### Computed formation energy, Poisson's ratio and Debye temperature for crystals of space group Pm

The table lists 10 crystals of space group Pm with their formation energy, Poisson's ratio and Debye temperature. All values come from PET-OMat-S+D3(BJ) calculations run in UPET 0.3.1.

```
crystal,formation energy (eV/atom),Poisson's ratio,elastic Debye temperature (K)
Bi3As5Te6,-0.035,0.28,187.7
In4SbAsP2,-0.104,0.30,237.8
Al2In2SbAsP2,-0.214,0.29,295.7
Ga4SbAsP2,-0.241,0.26,327.5
Al4SbAsP2,-0.351,0.29,382.5
Al2AsP,-0.487,0.28,443.0
ScAl4Ga2InP8,-0.501,0.31,389.2
Zn4Te2SeS,-0.523,0.32,235.9
Si4GeSnN8,-0.794,0.32,623.9
Mg3HgSeS3,-1.123,0.37,235.7
```

In the table, Mg3HgSeS3 has the highest Poisson's ratio. That value is 0.37. At the other end sits Ga4SbAsP2, with 0.26. Put the formation energy next to the Poisson's ratio. Where the formation energy is higher, the Poisson's ratio is mostly lower. Compare In4SbAsP2 with Al2AsP. The formation energy is -0.104 eV/atom for In4SbAsP2 and -0.487 eV/atom for Al2AsP. The Poisson's ratio is 0.30 for In4SbAsP2 and 0.28 for Al2AsP. So here the trend breaks, since the Poisson's ratio of In4SbAsP2 is higher.